Electron affinity, ionisation energy and band gap of films that contain boron

For 10 films that contain boron, electron affinity, ionisation energy and band gap were calculated with HSE06@PBE in GPAW and are tabulated below. Structures were relaxed beforehand with PBE.

\begin{tabular}{lrrrrr}
\hline
crystal & crystal structure & film & electron affinity (eV) & ionisation energy (eV) & band gap (eV) \\
\hline
LiBO2(110) & I-42d & 4.5 Å & 0.9 & 7.6 & 6.7 \\
Ca3BN3(110) & P4/mmm & 7.6 Å & 1.8 & 3.7 & 1.9 \\
LaBO3(010) & P2\_1/m & 5.1 Å & 1.8 & 7.7 & 5.9 \\
CsBSe3(001) & P2\_1/c & 6.1 Å & 2.6 & 5.1 & 2.5 \\
AlGaB2N4(11-20) & P3m1 & 7.2 Å & 2.6 & 5.9 & 3.3 \\
Al3B3PN5(11-20) & – & 9 Å, P at the surface & 3.3 & 6.1 & 2.9 \\
BN(110) & – & 9 Å, B at the surface & 3.8 & 7.6 & 3.8 \\
AlBAs2(11-20) & R3m & 16.7 Å & 4.1 & 5.0 & 0.9 \\
B3SbP2(11-20) & P3m1 & 8.5 Å & 4.4 & 5.2 & 0.8 \\
Al3B2P5(100) & Imm2 & 5.4 Å & 5.1 & 5.8 & 0.7 \\
\hline
\end{tabular}

Band gap and electron affinity tend to move in opposite directions across the table. Counter to this, the electron affinity of BN(110) (3.8 eV) is larger than that of Ca3BN3(110) (1.8 eV), although BN(110) has the larger band gap (3.8 eV against 1.9 eV). The electron affinity ranges from 0.9 eV for LiBO2(110) to 5.1 eV for Al3B2P5(100). The mean electron affinity is 4.3 eV for the 3 crystals that contain phosphorus and 2.5 eV for all others.